Calculated minimum optical phonon frequency, formation energy and refractive index for crystals that contain phosphorus

We calculate the minimum optical phonon frequency, formation energy and refractive index of 11 crystals that contain phosphorus with PBE, using VASP 6.6.1, and collect the results below.

| crystal | structure | min. optical phonon at Γ (cm⁻¹) | formation energy (eV/atom) | long-wavelength refractive index |
|---|---|---|---|---|
| Li2NbPO6 | R3 | 177.07 | -2.2765 | 2.04 |
| Ca3PCl3 | Pm-3m | 74.12 | -2.0384 | 2.09 |
| Li4PH | I4_1/a | 107.49 | -0.5410 | 2.54 |
| BaCa2AsP | P4mm | 34.77 | -1.0336 | 2.54 |
| Li3P | P6_3/mmc | 130.06 | -0.7200 | 2.62 |
| Al2PCl | Pmn2_1 | 47.93 | -0.6130 | 2.64 |
| B6P | R-3m | 328.57 | -0.2955 | 2.75 |
| Al8AsP7 | Cm | 94.25 | -0.6101 | 2.88 |
| MgSiP2 | I-42d | 122.00 | -0.4400 | 2.93 |
| Al4As3P | Cm | 77.23 | -0.5185 | 3.03 |
| Al5GaAs4P2 | Cm | 78.43 | -0.5044 | 3.10 |

Crystals with a higher refractive index mostly have a higher formation energy as well. Compare Al4As3P and B6P. The refractive index of Al4As3P is higher, 3.03 against 2.75, yet its formation energy of -0.5185 eV/atom is lower than the -0.2955 eV/atom of B6P. We see a further exception in Al2PCl versus Li4PH. The refractive index of Al2PCl is higher (2.64 against 2.54 for Li4PH), and still the formation energy of Al2PCl is lower, at -0.6130 eV/atom against -0.5410 eV/atom.